# Band gap and density of crystals that contain lead

Each row holds one of 9 crystals that contain lead, with its band gap and density as calculated by rVV10 in the unnamed code.

| crystal | structure | band gap (eV) | density (g/cm³) |
|---|---|---|---|
| ZnPb3O4 | P4/mmm | 0.0 | 8.882 |
| PbO | P6_3mc | 1.5 | 8.509 |
| SrPbO2 | Pmc2_1 | 1.1 | 7.500 |
| Cd3PbO4 | I4mm | 0.2 | 7.282 |
| GeSn2Pb5Te2Se6 | Cm | 0.7 | 6.995 |
| GePbF4 | P2_1 | 3.7 | 6.283 |
| HgPbS2 | P-6m2 | 0.0 | 5.937 |
| PbBr2 | CdI2 type | 2.1 | 5.739 |
| ScPbPI2 | P-6m2 | 0.6 | 4.569 |

The table's highest density belongs to ZnPb3O4 (8.882 g/cm³), its lowest to ScPbPI2 (4.569 g/cm³). We see no clear link between the band gap and the density across this table. For the 4 crystals that contain oxygen, the density averages 8.043 g/cm³, compared with 5.905 g/cm³ for the rest.